Notes on crystals that contain oxygen: electronic permittivity and effective electron mass

We look at 8 crystals that contain oxygen in this table. The electronic permittivity and effective electron mass were calculated with LDA, using Quantum ESPRESSO. The crystal structures were relaxed beforehand with a different method, PBEsol.

\begin{tabular}{lrrr}
\hline
crystal & structure & electronic relative permittivity & electron mass (mₑ) \\
\hline
HfTiO4 & I-4m2 & 5.39 & 0.75 \\
SrHfO3 & R3m & 4.37 & 0.48 \\
SrTiO3 & R3m & 6.22 & 0.60 \\
GeO2 & rutile & 4.43 & 0.24 \\
CaO2 & I4/mmm & 3.51 & 1.35 \\
SrO2 & I4/mmm & 3.36 & 0.59 \\
Y2O3 & P-3m1 & 4.48 & 0.78 \\
BaTiO3 & Amm2 & 6.02 & 0.67 \\
\hline
\end{tabular}

The largest effective electron mass belongs to CaO2 (1.35 mₑ). The smallest effective electron mass belongs to GeO2 (0.24 mₑ). There is no clear link between the electronic permittivity and the effective electron mass here.